I ran r2SCAN calculations in VASP for 19 crystals of space group Fddd that contain oxygen, and the table gives their maximum atomic spin moments. The crystal structures used here had been relaxed beforehand with PBE+U. Unlike the other columns, the mean atomic mass follows from the formula alone and needs no calculation.

| crystal | mean atomic mass (u) | max. spin moment of an atom (μB) |
|---|---|---|
| Na3Ca2VO6 | 25 | 0.00 |
| Na3Sr2VO6 | 33 | 0.00 |
| Ba2Na3VO6 | 41 | 0.00 |
| V2HgPt2O8 | 63 | 0.00 |
| Ni2Cu2O3 | 42 | 1.34 |
| Li3Ni2AuO4 | 40 | 1.40 |
| CaCr2P2O10 | 24 | 2.40 |
| SrCr2P2O10 | 28 | 2.42 |
| BaCr2P2O10 | 31 | 2.42 |
| Li4Cr2O5 | 19 | 2.75 |
| CaMn2As2O10 | 31 | 3.21 |
| Li4Mn2O5 | 20 | 3.51 |
| Fe2HgN2O8 | 36 | 3.65 |
| LiMnO2 | 23 | 3.67 |
| Fe2HgP2O8 | 39 | 3.69 |
| Fe2Ag4O5 | 57 | 3.96 |
| Cs3Mn2O4 | 64 | 4.18 |
| Mn2CO4 | 27 | 4.51 |
| Mn2SeO4 | 36 | 4.51 |

V2HgPt2O8 and Cs3Mn2O4 have nearly the same mean atomic mass (63 u and 64 u) but clearly different values of the maximum atomic spin moment (0.00 μB and 4.18 μB). There is no clear trend linking the mean atomic mass to the maximum atomic spin moment in these results. The 4 crystals that contain vanadium have a mean maximum atomic spin moment of 0.00 μB, the others a mean of 3.17 μB.